Crystals that contain antimony: band gaps

Below you'll find band gaps for 7 crystals that contain antimony. These are calculated values. I used VASP with HSE06. All crystal structures come from an earlier relaxation with PBEsol. The mean atomic mass follows from the formula alone. The calculations don't give it.

| crystal | structure | band gap (eV) | mean atomic mass (u) |
|---|---|---|---|
| SrCaMg4Sb4 | P2/m | 1.36 | 71.20 |
| GaAlSb2 | Cm | 1.03 | 85.06 |
| GaIn3SbP3 | Amm2 | 1.00 | 78.61 |
| BiSbSe3 | C2 | 0.86 | 113.53 |
| GaIn4Sb5 | Imm2 | 0.43 | 113.78 |
| In5SbAs4 | I-4m2 | 0.31 | 99.55 |
| BiSb | P2/m | 0.00 | 165.37 |

There is a rough inverse trend. A higher mean atomic mass mostly comes with a smaller band gap. GaAlSb2 and GaIn3SbP3 go against this. GaAlSb2 has the higher mean atomic mass of the two (85.06 u against 78.61 u), but its band gap is larger: 1.03 eV against 1.00 eV. The band gap ranges from 0.00 eV for BiSb to 1.36 eV for SrCaMg4Sb4.